The defect formation energy, maximum shift of a host atom, density of states near the Fermi level and outward shift of the neighbours of 13 point defects in crystals that contain molybdenum were obtained from PBE calculations performed with VASP and are collected in the table.

```
crystal      crystal structure                                                                                defect  defect formation energy (eV)  max. shift of a host atom (Å)  DOS within 0.4 eV of the Fermi level (states/eV per atom)  mean outward shift of neighbours (Å)
Zr4MoC5                   R-3m                                     Mo-on-Zr antisite (site 1 of 2), cell of 30 atoms                          2.14                            0.2                                                       0.29                                −0.077
IrRuMo2O8                 Cmmm                             O vacancy (next to 1 Ir, 1 Mo and 1 Ru), cell of 23 atoms                          3.27                            0.3                                                       0.47                                −0.055
WMoSi4                    Cmmm                                                          Mo vacancy, cell of 35 atoms                          3.54                            0.1                                                       0.13                                −0.042
Ti3Al2MoN2                P3m1                                                          Mo vacancy, cell of 31 atoms                          1.16                            0.1                                                       0.50                                −0.033
CoRu2Mo                 P4/mmm                                                          Co vacancy, cell of 31 atoms                          2.60                            0.0                                                       0.96                                −0.008
Ti3Al2Mo3C4               P3m1                                            Ti vacancy (site 2 of 3), cell of 47 atoms                          3.63                            0.2                                                       0.41                                −0.006
TaMo7N8                   P3m1                                            Mo vacancy (site 3 of 3), cell of 31 atoms                          0.84                            0.1                                                       0.45                                 0.008
TiMo3N4                  P-6m2  N vacancy (next to 6 Mo), +1.5% biaxial strain in the (0001) plane, cell of 31 atoms                          1.57                            0.1                                                       0.51                                 0.014
HfMoCN                    P3m1                                                           C vacancy, cell of 35 atoms                          0.87                            0.1                                                       0.40                                 0.015
TaAl6Cu2Mo2                 Cm                     Ta-on-Mo antisite (next to 8 Al, 3 Cu and 1 Mo), cell of 33 atoms                          0.07                            0.1                                                       0.46                                 0.022
TaMoN2                    P3m1                                            Mo vacancy (site 2 of 2), cell of 31 atoms                          0.60                            0.1                                                       0.35                                 0.025
Nb3Mo5N8                  Pmm2                                            Mo vacancy (site 4 of 4), cell of 31 atoms                          1.96                            0.2                                                       0.39                                 0.049
Hf2Mo2C3                   R3m                                     Hf-on-Mo antisite (3-fold site), cell of 28 atoms                         −0.83                            0.1                                                       0.47                                 0.062
```

- The largest outward shift of the neighbours in the table is found for the Hf-on-Mo antisite in Hf2Mo2C3 (0.062 Å), and the smallest for the Mo-on-Zr antisite in Zr4MoC5 (−0.077 Å).
- A higher defect formation energy is, in most cases, accompanied by a smaller outward shift of the neighbours.
- Not every pair fits. For the Ti vacancy in Ti3Al2Mo3C4 the defect formation energy is 3.63 eV and the outward shift of the neighbours is −0.006 Å. For the Mo-on-Zr antisite in Zr4MoC5 they are 2.14 eV and −0.077 Å. The outward shift of the neighbours of the Ti vacancy in Ti3Al2Mo3C4 is larger, although its defect formation energy is higher.

Only neutral defects are treated here, and the pure elements serve as the reservoir for exchanged atoms in the energies.